### Values of band gaps for crystals that contain scandium

We calculated the band gaps of 14 crystals that contain scandium with LDA, using GPAW 26.7.0, and collected the results in this table. For the structures, we relied on a prior relaxation with PBEsol. The mean atomic mass isn't a calculated result. It follows directly from the formula. With LDA, calculated band gaps usually come out smaller than the measured values. Whether every one of these crystals can be made is not something these calculations show. A few exist only on paper.

| crystal | mean atomic mass (u) | band gap (eV) |
|---|---|---|
| ScAl3O6 (Pm) | 22.2 | 3.22 |
| ScB2P3 (Cmcm) | 26.6 | 0.00 |
| ScGaO3 (R-3) | 32.5 | 4.25 |
| ScGaN2 (P4/mmm) | 35.7 | 0.00 |
| ScAl3In2N6 (P3m1) | 36.6 | 0.79 |
| ScGa3B3 (R3m) | 40.9 | 0.00 |
| LaYSc2O6 (I-42m) | 41.4 | 3.23 |
| ScGa4InN6 (Cm) | 43.6 | 1.70 |
| ScIn2Cu3O6 (C2/m) | 46.8 | 0.92 |
| YScInN3 (Pmmm) | 48.5 | 0.73 |
| ScGaIn2N4 (Cm) | 50.0 | 1.01 |
| Ba2ScTaO6 (P4/mmm) | 59.7 | 2.79 |
| Sc2ZnSe4 (spinel) | 67.3 | 0.00 |
| ScHfSiGe (Pmn2_1) | 81.0 | 0.00 |

The band gap doesn't follow the mean atomic mass in any obvious pattern across this table.